Below are the calculated elastic constant C44, volume per atom and elastic constant C33 of 10 crystals that contain sulfur. The calculations used rev-vdW-DF2 as implemented in VASP 6.6.1.

| crystal | structure | C44 (GPa) | volume per atom (Å³) | C33 (GPa) |
|---|---|---|---|---|
| SI2 | rutile | 0.31 | 37.0 | 61 |
| TiSeS | P-3m1 | 17.07 | 20.0 | 45 |
| ZrSeS | P-3m1 | 11.66 | 23.8 | 41 |
| HfSeS | P-3m1 | 11.73 | 23.4 | 40 |
| Zr2Se3S | P-3m1 | 11.87 | 24.5 | 40 |
| ZrSeS | P3m1 | 11.48 | 23.8 | 40 |
| Zr2SeS3 | P-3m1 | 10.94 | 23.2 | 39 |
| PtS2 | P6_3mc | 15.74 | 19.2 | 36 |
| SnS2 | R-3m | 8.35 | 23.0 | 29 |
| HS | P4_12_12 | 9.45 | 15.6 | 18 |

- There is a general tendency for a higher elastic constant C33 to go with a larger volume per atom.
- A departure from this pattern is seen for TiSeS and HfSeS. Their elastic constants C33 are 45 GPa and 40 GPa, so TiSeS has the higher elastic constant C33, but the volumes per atom are 20.0 Å³ and 23.4 Å³, so the volume per atom of TiSeS is smaller.
- A steady decrease in elastic constant C33 appears in the series TiSeS 45 GPa, ZrSeS (P-3m1) 41 GPa, HfSeS 40 GPa, in which only one element changes, each time to the next member of its group.